Values of Debye temperature and bulk modulus across crystals that contain silicon

The table below lists the Debye temperature and bulk modulus of 11 crystals that contain silicon, all calculated with MACE-MPA-0+D3(BJ) in MACE 0.3.16.

| crystal | elastic Debye temperature (K) | bulk modulus (GPa) |
|---|---|---|
| Be2SiGeP4 (I-4) | 548.6 | 99 |
| Si3GeC4 (P-43m) | 911.0 | 211 |
| Y2SiGeO7 (Cm) | 473.4 | 128 |
| Zr5HfSi2O16 (I-4m2) | 567.0 | 242 |
| Zn4SiGeO8 (I-4) | 412.0 | 125 |
| Ca2SiGeN4 (I-4) | 570.4 | 132 |
| InSiCN (P3m1) | 539.8 | 168 |
| Ba2TiSiO6 (Fm-3m) | 643.4 | 195 |
| AlSiCN (P3m1) | 969.7 | 216 |
| Ca3SiS (Imma) | 312.1 | 40 |
| SiSnC2 (P-4m2) | 561.0 | 155 |

The highest bulk modulus belongs to Zr5HfSi2O16, with 242 GPa, and the lowest bulk modulus to Ca3SiS, with 40 GPa. Crystals with a higher Debye temperature tend to have a higher bulk modulus as well, though this is a tendency and not a strict rule. An exception to watch for is Be2SiGeP4. Its Debye temperature of 548.6 K is above the 473.4 K of Y2SiGeO7, and still its bulk modulus (99 GPa) is lower than that of Y2SiGeO7 (128 GPa). The Debye temperature barely differs between Zr5HfSi2O16 (567.0 K) and Ca2SiGeN4 (570.4 K). The bulk modulus does: 242 GPa against 132 GPa.